**Maximum shift of a host atom and gap between filled and empty levels of oxygen interstitials**

For 10 oxygen interstitials we calculated the maximum shift of a host atom and gap between filled and empty levels with PBE, using Quantum ESPRESSO. The results are collected in the table below.

```
crystal     crystal structure                                                                   defect  max. shift of a host atom (Å)  gap between filled and empty levels (eV)
V2Cr2O7                  C2/m                                         O interstitial, cell of 34 atoms                           0.63                                     0.000
Ca6SbAsN2               Fm-3m                                         O interstitial, cell of 31 atoms                           0.40                                     0.299
GeSe                      R3m                                         O interstitial, cell of 33 atoms                           0.84                                     0.512
Cd2SeS                     Cm                                         O interstitial, cell of 25 atoms                           0.56                                     0.644
Mg2Cd2SeS3               Cmmm  O interstitial, −1% biaxial strain in the (010) plane, cell of 33 atoms                           0.70                                     0.824
CsF                 rock salt                                         O interstitial, cell of 33 atoms                           0.74                                     3.194
Al5GaN6                    Cm                                         O interstitial, cell of 37 atoms                           0.63                                     3.291
CaAlF5                   C2/c                                         O interstitial, cell of 29 atoms                           1.32                                     3.305
ZrHfO4                     Pc                                         O interstitial, cell of 25 atoms                           0.78                                     3.541
AlF3                ReO3 type                                         O interstitial, cell of 33 atoms                           1.84                                     3.673
```

Sorting by gap between filled and empty levels and by maximum shift of a host atom gives broadly similar orders, since crystals with a larger gap between filled and empty levels tend to have a larger maximum shift of a host atom. The O interstitial in Al5GaN6 and the O interstitial in GeSe go against this tendency. The gap between filled and empty levels of the O interstitial in Al5GaN6 (3.291 eV) is larger than that of the O interstitial in GeSe (0.512 eV), yet its maximum shift of a host atom (0.63 Å) is smaller than the maximum shift of a host atom of the O interstitial in GeSe (0.84 Å). With almost equal gap between filled and empty levels, 3.291 eV for the O interstitial in Al5GaN6 and 3.305 eV for the O interstitial in CaAlF5, the two crystals still differ clearly in maximum shift of a host atom, at 0.63 Å and 1.32 Å. Of the crystals listed, the O interstitial in AlF3 has the largest gap between filled and empty levels (3.673 eV) and the O interstitial in V2Cr2O7 has the smallest gap between filled and empty levels (0.000 eV).